## Table of calculated mean nearest-neighbour distance and surface energy: films that contain tin

For 16 films that contain tin, the mean nearest-neighbour distance and surface energy were calculated with MACE-MPA-0 using MACE 0.3.16, and the results are given in the table.

```
crystal	crystal structure	film	mean nearest-neighbour distance (Å)	surface energy (J/m²)
SnSiO4(110)	I4_1/amd	7.0 Å	1.74	0.98
GeSnN2(010)	Ima2	7.7 Å	1.93	0.72
Si2GeSnC2(11-20)	P3m1	7.1 Å	1.99	0.88
CdSnO3(001)	Pnma	11.0 Å	2.12	1.08
CdSnS3(11-20)	R-3	6.6 Å	2.49	0.20
Ni3Sn(100)	Pmmn	4.2 Å	2.53	1.26
Ni3CuSn2(001)	Immm	6.4 Å	2.58	0.83
NiCu2Sn(100)	Ama2	8.6 Å	2.59	0.98
Ti2NiSn(100)	Ama2	9.1 Å	2.61	1.30
CuSn(11-20)	NiAs type	6.2 Å	2.62	0.68
CuPtSn2(11-20)	P-3m1	4.1 Å	2.65	0.77
SnPbTeS(11-20)	R3m	6.6 Å	2.77	0.32
Nb8Sn(100)	I4/mmm	9.8 Å	2.80	2.28
Ti3Sn(001)	Cmcm	9.5 Å	2.84	1.47
Sn4PbSe5(100)	I4/mmm	6.3 Å	2.87	0.41
SnPb2Se3(11-20)	P-3m1	6.4 Å	2.89	0.39
```

Values of the mean nearest-neighbour distance range from 1.74 Å for SnSiO4(110) to 2.89 Å for SnPb2Se3(11-20). When the crystals are compared by surface energy, no consistent pattern in the mean nearest-neighbour distance emerges.